# Change in volume per atom and distance to the site's neighbours of carbon-doped crystals

Listed here are the change in volume per atom and distance to the site's neighbours of 8 carbon-doped crystals. All values were obtained from PBEsol calculations run in VASP.

<table>
<tr><th>crystal</th><th>crystal structure</th><th>defect</th><th>change in volume (%)</th><th>mean distance to neighbours (Å)</th></tr>
<tr><td>InN</td><td>rock salt</td><td>C-doped, cell of 32 atoms</td><td>0.583</td><td>2.324</td></tr>
<tr><td>HfWN2</td><td>Pmm2</td><td>C-doped, cell of 32 atoms</td><td>0.337</td><td>2.217</td></tr>
<tr><td>Ta5NbN6</td><td>Pmm2</td><td>C-doped, cell of 24 atoms</td><td>0.416</td><td>2.214</td></tr>
<tr><td>ZrTiN</td><td>Pmn2_1</td><td>C-doped, cell of 24 atoms</td><td>0.712</td><td>2.193</td></tr>
<tr><td>W4MoN5</td><td>P-6m2</td><td>C-doped, cell of 40 atoms</td><td>0.132</td><td>2.173</td></tr>
<tr><td>ScAlN2</td><td>C2/m</td><td>C-doped, cell of 32 atoms</td><td>0.725</td><td>2.148</td></tr>
<tr><td>ZrWN2</td><td>P-6m2</td><td>C-doped, cell of 32 atoms</td><td>0.313</td><td>2.124</td></tr>
<tr><td>Ta4N5</td><td>I4/m</td><td>C-doped, cell of 36 atoms</td><td>0.595</td><td>2.067</td></tr>
</table>

The values of change in volume per atom show no clear dependence on distance to the site's neighbours here. Of all entries, C-doped InN has the largest distance to the site's neighbours, at 2.324 Å, while C-doped Ta4N5 has the smallest distance to the site's neighbours, at 2.067 Å.